## Computed effective electron mass and band gap for crystals of four elements

We calculated the effective electron mass and band gap of 6 crystals of four elements with mBJ, running the calculations in VASP 6.6.1. The table gathers the results. The geometry of each crystal comes from an earlier relaxation with PBE, a separate method. Note the difference in origin: the mean atomic mass follows from the formula, not from the calculations.

| crystal | structure | mean atomic mass (u) | electron mass (mₑ) | band gap (eV) |
|---|---|---|---|---|
| HfCd4SnO8 | P2/m | 62.5 | 0.324 | 2.7 |
| CsRbCd2F6 | Fm-3m | 55.7 | 0.547 | 6.3 |
| ScInCu2O4 | P2/m | 43.9 | 0.702 | 1.4 |
| NaLi6BiO6 | R-3m | 26.4 | 0.723 | 2.6 |
| ZrSnSe2S2 | C2 | 72.0 | 0.728 | 1.5 |
| KLiTa2O6 | R3 | 50.4 | 0.799 | 4.0 |

Of all the crystals listed, CsRbCd2F6 has the largest band gap and ScInCu2O4 the smallest band gap, with 6.3 eV and 1.4 eV. It is worth checking whether effective electron mass and band gap are related. In this table they show no clear connection.

It is worth remembering that not all of these crystals may be possible to make. Calculations like these cannot tell us that, and some exist only on paper.